The table below lists the maximum shift of a host atom, defect formation energy and density of states near the Fermi level of 8 thorium vacancies, all calculated with PBEsol in the unnamed code.

\begin{tabular}{lrrrrr}
\hline
crystal & crystal structure & defect & max. shift of a host atom (Å) & defect formation energy (eV) & DOS within 0.4 eV of the Fermi level (states/eV per atom) \\
\hline
Th3HfPd12 & P-3m1 & Th vacancy (site 1 of 2), cell of 31 atoms & 0.2 & 4.92 & 0.302 \\
ThAgPO & P4/nmm & Th vacancy, cell of 31 atoms & 0.2 & 7.56 & 0.364 \\
ThRu2B2 & Fddd & Th vacancy, cell of 29 atoms & 0.1 & 4.60 & 0.383 \\
ThAl2Au2 & P4/nmm & Th vacancy, cell of 29 atoms & 0.1 & 4.08 & 0.486 \\
ThRu2Ge2 & I4/mmm & Th vacancy, cell of 24 atoms & 0.1 & 5.03 & 0.559 \\
ThPt2 & cubic Laves & Th vacancy, cell of 23 atoms & 0.5 & -2.58 & 0.583 \\
Th2SiGe & Pmc2\_1 & Th vacancy (next to 4 Ge and 3 Si), cell of 31 atoms & 0.2 & 3.48 & 0.737 \\
Th3Al2 & P4/mbm & Th vacancy (6-fold site), cell of 29 atoms & 0.4 & 2.61 & 1.137 \\
\hline
\end{tabular}

On the whole, the density of states near the Fermi level is lower where the defect formation energy is higher, although this is a tendency and not a strict rule. One exception: the Th vacancy in ThRu2Ge2 has a higher defect formation energy than the Th vacancy in ThRu2B2 (5.03 eV against 4.60 eV), while its density of states near the Fermi level is higher (0.559 states/eV per atom against 0.383 states/eV per atom).

Defect energies are for atoms exchanged with the pure elements, and the defects are neutral.